# Calculated shear modulus, bulk modulus, mean nearest-neighbour distance and formation energy for crystals that contain sulfur

The shear modulus, bulk modulus, mean nearest-neighbour distance and formation energy of 13 crystals that contain sulfur were calculated with SevenNet-l3i5 in SevenNet and are gathered in the table that follows.

| crystal | shear modulus (GPa) | bulk modulus (GPa) | mean nearest-neighbour distance (Å) | formation energy (eV/atom) |
|---|---|---|---|---|
| Hf5S2N5 (C2/m) | 70 | 156 | 2.2394 | -1.61 |
| SrCaCu2S4 (P4/mmm) | 22 | 63 | 2.5062 | -1.03 |
| Al4CSN2 (I-42m) | 70 | 153 | 1.9815 | -0.90 |
| Zn5TeSe3S (Imm2) | 21 | 57 | 2.4790 | -0.67 |
| Si2Te3S (C2) | 10 | 15 | 2.3571 | -0.18 |
| Ni4SbAsP2S4 (P1) | 37 | 107 | 2.2623 | -0.34 |
| CsLuSeS (P2/m) | 23 | 39 | 2.9566 | -1.75 |
| Cd4TeSeS2 (P3m1) | 13 | 45 | 2.6232 | -0.57 |
| ZnCd2HgS4 (Amm2) | 16 | 55 | 2.4712 | -0.54 |
| Sn5SeS4 (C2/m) | 22 | 56 | 2.9199 | -0.41 |
| Cd4SeS3 (P3m1) | 15 | 51 | 2.5877 | -0.63 |
| Mg3HgTeS3 (Cm) | 16 | 46 | 2.5415 | -0.97 |
| Zn4TeSe2S (P-42m) | 20 | 56 | 2.4559 | -0.65 |

On the whole, the shear modulus follows the bulk modulus. Where the bulk modulus is higher, the shear modulus is usually higher too. Among the crystals that break the pattern are ZnCd2HgS4 and CsLuSeS, where a higher bulk modulus for ZnCd2HgS4 (55 GPa against 39 GPa) goes with a lower shear modulus (16 GPa against 23 GPa). The bulk modulus ranges from 15 GPa for Si2Te3S to 156 GPa for Hf5S2N5. Separating out the 5 crystals that contain tellurium gives a mean bulk modulus of 44 GPa for that group and 85 GPa for the remainder.